**Worked example: band gap and volume per atom of crystals that contain oxygen**

The band gap and volume per atom of 13 crystals that contain oxygen were calculated with r2SCAN+SOC in the unnamed plane-wave code, and the results are collected in the following table.

```
crystal                    band gap (eV)  volume per atom (Å³)
SrTiO3 (R-3)                       4.127                  13.2
Zr3HfO8 (P4/mmm)                   3.866                  10.9
BaZrO3 (I4/mcm)                    3.709                  14.9
BaHf2PbO6 (P4/mmm)                 3.142                  14.3
TiO2 (P4_2/nmc)                    2.938                   9.8
TiSnPb2O6 (Fm-3m)                  2.809                  12.8
LaHO (Fddd)                        2.656                  17.5
CuScO2 (R-3m)                      2.450                  12.7
WO3 (Pbcn)                         1.840                  13.4
SrBi2O6 (P-31m)                    1.813                  16.0
MoSnO5 (Pmc2_1)                    1.664                  16.0
AlBiO3 (cubic perovskite)          1.603                  10.6
ReO3 (ReO3 type)                   0.000                  13.1
```

Sorting the crystals by band gap leaves the volume per atom scattered, so within this table the two are not clearly related.